## A look at work function and density of states near the Fermi level in films with (11-20) faces

Collected below are 8 films with (11-20) faces and their work function and density of states near the Fermi level, each value the result of a PBEsol calculation in Quantum ESPRESSO. The atoms sit where a prior relaxation with PBE placed them.

| crystal | crystal structure | film | work function (eV) | DOS within 0.2 eV of the Fermi level (states/eV per atom) |
|---|---|---|---|---|
| CdAg2Au3(11-20) | – | 9 Å, Cd at the surface | 4.34 | 0.33 |
| TiNbC(11-20) | P3m1 | 7.7 Å | 3.35 | 0.84 |
| CoNi2PtSi6Ge2(11-20) | – | 8 Å, Pt at the surface | 4.78 | 0.20 |
| TiMoN2(11-20) | P-6m2 | 8.7 Å | 4.08 | 0.67 |
| Ni(11-20) | hcp | 7.5 Å | 4.57 | 1.84 |
| LiAg2Au3(11-20) | – | 9 Å, Li at the surface | 3.93 | 0.33 |
| ZrTe(11-20) | WC type | 11.4 Å | 3.72 | 0.60 |
| MoP(11-20) | WC type | 11.3 Å | 4.66 | 0.70 |

Set side by side, the work functions and densities of states near the Fermi level in the table do not follow each other in any obvious way.